# Results for crystals of three elements: volume per atom and density of states near the Fermi level

For 10 crystals of three elements, the table gives the volume per atom and density of states near the Fermi level as calculated with PBEsol. The calculations were run in VASP. Unlike the other columns, the mean atomic mass needs no calculation, since it is fixed by the formula alone.

```
crystal,volume per atom (Å³),DOS within 0.2 eV of the Fermi level (states/eV per atom),mean atomic mass (u)
Hf2Ga3Au3 (Amm2),17.155,0.508,145
Nb2GaC (P6_3/mmc),14.167,0.423,67
Ta6ZnNi (Pm-3),16.353,1.377,151
AlMoSi (P3_212),14.080,0.514,50
Au2GeS3 (Imm2),21.365,0.249,94
AlGa2Sb3 (C2/m),22.638,0.348,89
ZrW2C3 (Immm),10.914,0.437,82
GaIn3Pt2 (P-4m2),20.586,0.390,134
CoSiGe (P6_3/mmc),14.149,0.589,53
Cd4Te3Se (Pm-3m),25.993,0.384,114
```

At 1.377 states/eV per atom, the density of states near the Fermi level of Ta6ZnNi is the highest in this set, while Au2GeS3 has the lowest density of states near the Fermi level, 0.249 states/eV per atom. As a general tendency, the density of states near the Fermi level and the volume per atom move in opposite directions: crystals whose density of states near the Fermi level is higher usually have a smaller volume per atom. One exception is Ta6ZnNi compared with ZrW2C3: its density of states near the Fermi level is higher, 1.377 states/eV per atom against 0.437 states/eV per atom, but its volume per atom of 16.353 Å³ is larger than the 10.914 Å³ of ZrW2C3.